Results for crystals of two elements: band gaps

This table collects 16 crystals of two elements. Their band gaps were calculated with VASP at the mBJ level. Before these calculations, the crystal structures had been relaxed with r2SCAN. Mean atomic masses are taken from the formulas and are not part of the calculated output.

| crystal | structure | band gap (eV) | mean atomic mass (u) |
|---|---|---|---|
| TlO | I4/mmm | 0.000 | 110.19 |
| InSb | wurtzite | 0.307 | 118.29 |
| PbS | NiAs type | 0.694 | 119.63 |
| Ag2Te | Cmcm | 0.873 | 114.45 |
| PbSe | rock salt | 0.980 | 143.09 |
| Si5Ge | Cm | 1.011 | 35.51 |
| SiGe2 | Imma | 1.016 | 57.78 |
| Si3Ge | P2/m | 1.143 | 39.22 |
| InI | Cmcm | 1.527 | 120.86 |
| MnO2 | P4_2nm | 1.692 | 28.98 |
| Au2O3 | Fdd2 | 1.924 | 88.39 |
| ZnO | wurtzite | 2.586 | 40.69 |
| In2O3 | Ia-3 | 3.055 | 55.53 |
| SiO2 | fluorite | 3.477 | 20.03 |
| K2Se | antifluorite | 4.329 | 52.39 |
| CaH2 | Pnma | 4.439 | 14.03 |

At the upper end of the band gap range is CaH2, with 4.439 eV. At the lower end is TlO, with 0.000 eV. As a rule of thumb for this set, the larger the band gap, the lower the mean atomic mass, with some exceptions. The trend does not hold for Au2O3 and Si5Ge. Au2O3 has a larger band gap than Si5Ge (1.924 eV and 1.011 eV). Its mean atomic mass of 88.39 u is still higher than the 35.51 u of Si5Ge. PbSe and TlO form another exception. The band gap of PbSe is 0.980 eV and that of TlO is 0.000 eV, so PbSe has the larger band gap of the two. Its mean atomic mass, however, is higher: 143.09 u for PbSe against 110.19 u for TlO.